# Elastic constant C44, density of states near the Fermi level, elastic constant C13 and Young's modulus of selected crystals of two elements

The following table summarizes calculated elastic constant C44, density of states near the Fermi level, elastic constant C13 and Young's modulus for 13 crystals of two elements. The calculations employed LDA as implemented in GPAW 26.7.0.

```json
[
  {"crystal": "CuIr (P4/mmm)", "C44 (GPa)": 120.36, "DOS within 0.2 eV of the Fermi level (states/eV per atom)": 1.448, "C13 (GPa)": 243.5, "Young's modulus (GPa)": 232.65},
  {"crystal": "CuIr (WC type)", "C44 (GPa)": 66.59, "DOS within 0.2 eV of the Fermi level (states/eV per atom)": 1.125, "C13 (GPa)": 176.2, "Young's modulus (GPa)": 273.61},
  {"crystal": "VIr (P4/mmm)", "C44 (GPa)": 173.42, "DOS within 0.2 eV of the Fermi level (states/eV per atom)": 1.057, "C13 (GPa)": 245.8, "Young's modulus (GPa)": 370.28},
  {"crystal": "VPd (P4/mmm)", "C44 (GPa)": 145.42, "DOS within 0.2 eV of the Fermi level (states/eV per atom)": 0.901, "C13 (GPa)": 169.1, "Young's modulus (GPa)": 295.03},
  {"crystal": "NbRh (P4/mmm)", "C44 (GPa)": 124.77, "DOS within 0.2 eV of the Fermi level (states/eV per atom)": 0.796, "C13 (GPa)": 194.7, "Young's modulus (GPa)": 249.88},
  {"crystal": "HfIr (P4/mmm)", "C44 (GPa)": 73.14, "DOS within 0.2 eV of the Fermi level (states/eV per atom)": 0.749, "C13 (GPa)": 204.8, "Young's modulus (GPa)": 189.00},
  {"crystal": "Sr2Hg (I4/mmm)", "C44 (GPa)": 14.83, "DOS within 0.2 eV of the Fermi level (states/eV per atom)": 0.744, "C13 (GPa)": 15.1, "Young's modulus (GPa)": 38.19},
  {"crystal": "NbMo3 (P4/mmm)", "C44 (GPa)": 92.64, "DOS within 0.2 eV of the Fermi level (states/eV per atom)": 0.501, "C13 (GPa)": 159.3, "Young's modulus (GPa)": 301.87},
  {"crystal": "Al3Rh (P-6m2)", "C44 (GPa)": 13.93, "DOS within 0.2 eV of the Fermi level (states/eV per atom)": 0.457, "C13 (GPa)": 71.1, "Young's modulus (GPa)": 87.89},
  {"crystal": "Li2Zn (P6/mmm)", "C44 (GPa)": 11.76, "DOS within 0.2 eV of the Fermi level (states/eV per atom)": 0.381, "C13 (GPa)": 11.8, "Young's modulus (GPa)": 54.77},
  {"crystal": "Si3C (R-3m)", "C44 (GPa)": 9.21, "DOS within 0.2 eV of the Fermi level (states/eV per atom)": 0.290, "C13 (GPa)": 64.0, "Young's modulus (GPa)": 97.89},
  {"crystal": "HfN (NiAs type)", "C44 (GPa)": 160.09, "DOS within 0.2 eV of the Fermi level (states/eV per atom)": 0.251, "C13 (GPa)": 156.5, "Young's modulus (GPa)": 477.49},
  {"crystal": "Ge3C (P-4m2)", "C44 (GPa)": 88.24, "DOS within 0.2 eV of the Fermi level (states/eV per atom)": 0.103, "C13 (GPa)": 73.1, "Young's modulus (GPa)": 170.15}
]
```

Among the crystals considered, VIr has the highest elastic constant C13 (245.8 GPa), while Li2Zn has the lowest (11.8 GPa). In general, the elastic constant C13 is higher where the density of states near the Fermi level is higher, although the relation is not strict. One departure from the trend concerns Sr2Hg and HfN: the density of states near the Fermi level of Sr2Hg is higher (0.744 states/eV per atom versus 0.251 states/eV per atom), yet its elastic constant C13 (15.1 GPa) is lower than that of HfN (156.5 GPa). A similar density of states near the Fermi level does not imply a similar elastic constant C13, as the case of HfIr (0.749 states/eV per atom, 204.8 GPa) and Sr2Hg (0.744 states/eV per atom, 15.1 GPa) shows.